## Maximum atomic spin moment and degree of spin polarisation near the Fermi level: results for crystals that contain manganese

This table covers 9 crystals that contain manganese. Listed are maximum atomic spin moment and degree of spin polarisation near the Fermi level, calculated at the RPBE level with SIESTA. Before the calculations, each structure was relaxed with PBE. Mean atomic mass is taken from the formula and is not an output of the calculations.

```
crystal      structure  max. spin moment of an atom (μB)  mean atomic mass (u)  degree of spin polarisation (%)
Sc2MnFeO6           R3                              3.69                    30                           100.00
MnFePt2          I-4m2                              3.57                   125                            51.46
Mn3CdTe4         P-3m1                              4.17                    98                            24.18
MnFeNi6         P4/mmm                              3.46                    58                            43.18
CaMnSi          P4/nmm                              2.17                    41                            26.14
MnFe7N2         P4/mmm                              3.62                    47                            58.96
MnSi             P2_13                              1.02                    42                            52.78
Sc2Mn2N3Cl3      P-6m2                              4.00                    35                            65.42
MnNi2Sn        Heusler                              3.77                    73                            23.66
```

Mean atomic mass generally runs against degree of spin polarisation near the Fermi level: crystals whose degree of spin polarisation near the Fermi level is higher mostly have a lower mean atomic mass. An exception: MnFePt2 has a degree of spin polarisation near the Fermi level of 51.46 % against 26.14 % for CaMnSi, so the higher value, but a mean atomic mass of 125 u against 41 u, which is higher. Of the crystals, 4 contain iron. Their degree of spin polarisation near the Fermi level averages 63.40 %, against 38.44 % for the remainder.